Calculated density of states near the Fermi level and Fermi velocity of crystals that contain silver

We look at 10 crystals that contain silver. The table gives their density of states near the Fermi level and Fermi velocity. The values were calculated in FLEUR with PBEsol.

<table>
<tr><th>crystal</th><th>DOS within 0.2 eV of the Fermi level (states/eV per atom)</th><th>mean Fermi velocity (×10⁵ m/s)</th></tr>
<tr><td>GdAg (CsCl type)</td><td>1.016</td><td>3.979</td></tr>
<tr><td>Co2CuAg (Cm)</td><td>0.904</td><td>2.931</td></tr>
<tr><td>Ta2Ag (CdI2 type)</td><td>0.743</td><td>4.788</td></tr>
<tr><td>NiAg3 (P-6m2)</td><td>0.583</td><td>5.263</td></tr>
<tr><td>AgPd (Pmmn)</td><td>0.582</td><td>4.207</td></tr>
<tr><td>MgZnAgSi (F-43m)</td><td>0.455</td><td>9.303</td></tr>
<tr><td>AgO (P4_2/mmc)</td><td>0.439</td><td>3.608</td></tr>
<tr><td>InAg2Sb (P-6m2)</td><td>0.349</td><td>9.366</td></tr>
<tr><td>CdAg (WC type)</td><td>0.313</td><td>12.208</td></tr>
<tr><td>AgAu (R-3m)</td><td>0.274</td><td>13.407</td></tr>
</table>

GdAg has the highest density of states near the Fermi level in the table, 1.016 states/eV per atom. The lowest density of states near the Fermi level belongs to AgAu, with 0.274 states/eV per atom. As a rule, the Fermi velocity is lower in the crystals whose density of states near the Fermi level is higher. The rule is not strict. The trend fails for Ta2Ag and AgO. Their density of states near the Fermi level values are 0.743 states/eV per atom and 0.439 states/eV per atom. Their Fermi velocity values are 4.788 ×10⁵ m/s and 3.608 ×10⁵ m/s. The Fermi velocity of Ta2Ag is higher, although its density of states near the Fermi level is higher.